**Crystals of space group Pm-3m compared by volume per atom, density and formation energy**

Quantum ESPRESSO 7.5 calculations with LDA gave the volume per atom, density and formation energy of the 12 crystals of space group Pm-3m in the table. The mean atomic mass is given by the formula rather than calculated.

| crystal | mean atomic mass (u) | volume per atom (Å³) | density (g/cm³) | formation energy (eV/atom) |
|---|---|---|---|---|
| La3PbTe4 | 142 | 32.4 | 7.277 | −1.27 |
| La4PTe3 | 121 | 30.6 | 6.585 | −1.56 |
| La4SbAs3 | 113 | 29.2 | 6.416 | −1.44 |
| LaSc3B | 57 | 21.3 | 4.434 | −0.01 |
| Sc3PbB | 71 | 19.2 | 6.114 | −0.57 |
| Al4As3P | 45 | 17.3 | 4.375 | −0.27 |
| Sc3InN | 53 | 16.7 | 5.253 | −1.37 |
| Al4AsP3 | 34 | 16.2 | 3.535 | −0.34 |
| ZnCd3O4 | 58 | 11.9 | 8.139 | −1.25 |
| Hf4CN3 | 96 | 11.3 | 14.060 | −1.94 |
| YB6 | 22 | 9.5 | 3.858 | −0.41 |
| Ti4CN3 | 31 | 9.2 | 5.526 | −1.91 |

Sorting by formation energy roughly reverses the order by density, with lower densities mostly among crystals of higher formation energy. Not every pair fits. Although the formation energy of ZnCd3O4 is higher than that of Ti4CN3 (−1.25 eV/atom, −1.91 eV/atom), its density, 8.139 g/cm³, is higher than the 5.526 g/cm³ of Ti4CN3. The formation energy ranges from −1.94 eV/atom for Hf4CN3 to −0.01 eV/atom for LaSc3B.